Table of mean nearest-neighbour distance, density of states near the Fermi level and work function for films with (101) faces

We calculated the mean nearest-neighbour distance, density of states near the Fermi level and work function of 7 films with (101) faces. The method was PBE, and the program was CP2K 2026.2. The results are in the table.

```
crystal	crystal structure	film	mean nearest-neighbour distance (Å)	DOS within 0.2 eV of the Fermi level (states/eV per atom)	work function (eV)
AlNi2Cu(101)	–	8 Å, Al at the surface	2.44	0.7	4.87
SrNi2As2(101)	I4/mmm	11.6 Å	2.50	0.7	4.52
W3Si4As2(101)	–	9 Å, As at the surface	2.58	0.3	4.54
BaRu2As2(101)	I4/mmm	11.9 Å	2.63	0.7	4.15
BaCr2As2(101)	I4/mmm	7.8 Å	2.65	0.5	3.84
Hf2Ge(101)	–	8 Å, Hf at the surface	2.75	0.7	3.58
TiAl(101)	P4/mmm	13.9 Å	2.79	1.1	4.48
```

The mean nearest-neighbour distance ranged from 2.44 Å for AlNi2Cu(101) to 2.79 Å for TiAl(101). We saw a tendency in the table. Where the mean nearest-neighbour distance was larger, the work function was mostly smaller. An exception appeared with TiAl(101). Its mean nearest-neighbour distance of 2.79 Å exceeded the 2.65 Å of BaCr2As2(101). Its work function of 4.48 eV was nonetheless larger than that of BaCr2As2(101), which was 3.84 eV.